I ran r2SCAN+rVV10 calculations in VASP for 12 crystals of three elements and collected their mean nearest-neighbour distance, density and formation energy in the table below. The mean atomic mass in the table is not a calculated result. It follows from the formula.

| crystal | structure | mean nearest-neighbour distance (Å) | density (g/cm³) | formation energy (eV/atom) | mean atomic mass (u) |
|---|---|---|---|---|---|
| V4Te7Se | P3m1 | 2.677 | 6.37 | -0.4538 | 97.99 |
| MoSeS | P6_3mc | 2.460 | 6.03 | -0.6370 | 68.99 |
| ReMo3Se8 | Pmm2 | 2.518 | 7.42 | -0.6034 | 92.15 |
| Sn4SeS3 | P1 | 2.630 | 5.32 | -0.5308 | 81.25 |
| SnPbC2 | P3m1 | 2.099 | 8.12 | 1.1403 | 87.48 |
| ZrMoSe4 | P-6m2 | 2.619 | 6.04 | -0.9957 | 83.84 |
| MnSb2F12 | P-1 | 1.912 | 4.46 | -2.6318 | 35.10 |
| HfSeS | Pm | 2.578 | 6.74 | -1.7186 | 96.51 |
| Ge5SnC2 | P3m1 | 2.194 | 5.33 | 1.0903 | 63.24 |
| TaSnSe4 | P-6m2 | 2.669 | 7.12 | -0.5030 | 102.59 |
| SiSnC2 | Pmm2 | 1.840 | 4.68 | 0.7518 | 42.70 |
| TiSiC2 | P3m1 | 1.914 | 3.57 | -0.2429 | 24.99 |

The mean nearest-neighbour distance ranges from 1.840 Å for SiSnC2 to 2.677 Å for V4Te7Se. On the whole, the mean nearest-neighbour distance is larger where the mean atomic mass is higher. ReMo3Se8 and Sn4SeS3 go against this. ReMo3Se8 has the higher mean atomic mass of the two, 92.15 u compared with 81.25 u, but its mean nearest-neighbour distance, 2.518 Å, is smaller than the 2.630 Å of Sn4SeS3.